Here we look at 14 point defects in crystals that contain magnesium. Their distance to the site's neighbours and change in volume per atom were calculated with CHGNet 0.3.0+D3(BJ), using the chgnet package, and are collected in the table.

| crystal | crystal structure | defect | mean distance to neighbours (Å) | change in volume (%) |
|---|---|---|---|---|
| MgCd2Te2Se | P3m1 | I-doped, cell of 24 atoms | 3.06 | 0.8 |
| MgZn3O4 | P3m1 | 16.7% Ag | 2.21 | 3.7 |
| Mg3Zn2S5 | I4/mmm | 16.7% Ag | 2.63 | 0.9 |
| MgZn2HgTe4 | P-4m2 | V-doped, cell of 32 atoms | 2.56 | −0.8 |
| MgVO3 | Cmcm | Bi-doped, cell of 40 atoms | 2.13 | −2.4 |
| BaSrMgTeO6 | F-43m | 8.33% N | 2.07 | 0.2 |
| BaMgF4 | Cmc2_1 | 6.25% Cl | 2.32 | 5.3 |
| MgZnW2O8 | P2 | Cl-doped, cell of 24 atoms | 2.29 | 5.2 |
| MgHfTiO5 | Amm2 | In-doped, cell of 48 atoms | 2.16 | 0.2 |
| MgGeN2 | R3m | O-doped, cell of 28 atoms | 2.11 | 1.1 |
| MgSiN2 | R3m | O-doped, cell of 28 atoms | 1.88 | 1.6 |
| MgTiO3 | R-3 | Cu-doped, cell of 40 atoms | 2.11 | −0.2 |
| MgZnSi2O6 | R3 | 25% Ga | 1.96 | 4.2 |
| MgZnO2 | Pmn2_1 | 6.25% N, +1% biaxial strain in the (001) plane | 1.98 | 0.3 |

- The change in volume per atom ranges from −2.4 % for Bi-doped MgVO3 up to 5.3 % for BaMgF4 with 6.25% Cl.
- Knowing the distance to the site's neighbours of a crystal here tells us little about its change in volume per atom.
- Bi-doped MgVO3 and O-doped MgGeN2 have nearly the same distance to the site's neighbours (2.13 Å and 2.11 Å), but clearly different changes in volume per atom (−2.4 % and 1.1 %).